**Crystals that contain bismuth compared by band gaps**

I run LDA calculations in GPAW 26.7.0 for 13 crystals that contain bismuth, and the table shows the resulting band gaps. The geometries are those relaxed with r2SCAN+rVV10, a separate step with another method. No calculation goes into the mean atomic mass. The formula fixes it.

| crystal | band gap (eV) | mean atomic mass (u) |
|---|---|---|
| GeBi3SbSe7 (P3m1) | 0.26 | 115 |
| TaPb2BiO6 (Pmm2) | 1.23 | 90 |
| Ge2Bi2Se5 (P-3m1) | 0.33 | 106 |
| Ga2GeBi2Te7 (P3m1) | 0.00 | 127 |
| NbPb2BiO6 (Pmm2) | 1.25 | 81 |
| GeBiSb3Te7 (P3m1) | 0.28 | 128 |
| GeBi3SbTe7 (P3m1) | 0.41 | 143 |
| Ni2Bi2Se3S3 (R3) | 0.00 | 87 |
| Sr2TaBiO6 (Pmm2) | 1.70 | 66 |
| InGe2BiS5 (P3m1) | 0.00 | 70 |
| Pb4Bi4Te5Se5 (Pm) | 0.52 | 150 |
| TaSn2BiO6 (Pmm2) | 1.51 | 72 |
| ScGeBi3Te7 (P3m1) | 0.74 | 136 |

The mean band gap is 1.42 eV among the crystals that contain oxygen (there are 4) and 0.28 eV among the others. I see no clear relation between the mean atomic mass and the band gap in this table.